The table lists minimum optical phonon frequency, heat capacity at 300 K, Grüneisen parameter and entropy at 298 K for 6 crystals with the cubic Laves structure that contain aluminium. All values were calculated with PBEsol in VASP.

| crystal | min. optical phonon at Γ (cm⁻¹) | isobaric heat capacity at 300 K (J/(K·mol of atoms)) | Grüneisen parameter at 300 K | entropy at 298 K (J/(K·mol of atoms)) |
|---|---|---|---|---|
| SrAl2 | 131.3 | 24.50 | 1.58 | 32.8 |
| LaAl2 | 106.9 | 24.05 | 1.36 | 32.3 |
| CaAl2 | 183.7 | 23.91 | 1.52 | 28.4 |
| LuAl2 | 111.4 | 23.57 | 1.52 | 30.4 |
| YAl2 | 159.1 | 23.56 | 1.47 | 28.1 |
| ScAl2 | 159.6 | 23.05 | 1.53 | 25.2 |

As a rule, the minimum optical phonon frequency is lower in crystals whose entropy at 298 K is higher. Compare SrAl2 with LaAl2. The entropy at 298 K is 32.8 J/(K·mol of atoms) for SrAl2 and 32.3 J/(K·mol of atoms) for LaAl2, so it is higher for SrAl2. The minimum optical phonon frequency is 131.3 cm⁻¹ for SrAl2 and 106.9 cm⁻¹ for LaAl2, which is higher for SrAl2. The minimum optical phonon frequency is highest for CaAl2 (183.7 cm⁻¹) and lowest for LaAl2 (106.9 cm⁻¹).